Crystals of space group P6_3, calculated density and volume per atom

Calculations with PBEsol in the unnamed plane-wave code gave density and volume per atom for 10 crystals of space group P6_3, as tabulated below.

\begin{tabular}{lrr}
\hline
crystal & density (g/cm³) & volume per atom (Å³) \\
\hline
AlI3O9 & 5.132 & 13.7 \\
GaI3O9 & 5.334 & 14.2 \\
BaAlGaO4 & 4.642 & 15.2 \\
ScI3O9 & 4.760 & 15.3 \\
InI3O9 & 5.207 & 15.7 \\
SiGeO4 & 2.753 & 16.6 \\
GeSnO4 & 3.457 & 20.4 \\
TiGeO4 & 2.382 & 21.4 \\
TiSnO4 & 2.573 & 24.8 \\
HfTiO4 & 2.988 & 26.9 \\
\hline
\end{tabular}

Volume per atom and density tend to move in opposite directions: where volume per atom is larger, density is usually lower. The tendency does not hold for InI3O9 and BaAlGaO4. With volume per atom values of 15.7 Å³ and 15.2 Å³, the density of InI3O9 is higher: 5.207 g/cm³ against 4.642 g/cm³.

InI3O9 is denser than BaAlGaO4 despite its larger volume per atom. Its atoms have a mean mass of 49 u, compared with 43 u for BaAlGaO4, and that accounts for the difference. Another exception: HfTiO4 has a larger volume per atom than TiGeO4 (26.9 Å³ versus 21.4 Å³), while its density is higher (2.988 g/cm³ versus 2.382 g/cm³). HfTiO4 has the larger volume per atom, yet it is denser than TiGeO4. The reason is the mean atomic mass: 48 u for HfTiO4 against 31 u for TiGeO4. Mean volume per atom is 24.4 Å³ for the 3 crystals that contain titanium and 15.9 Å³ for the rest.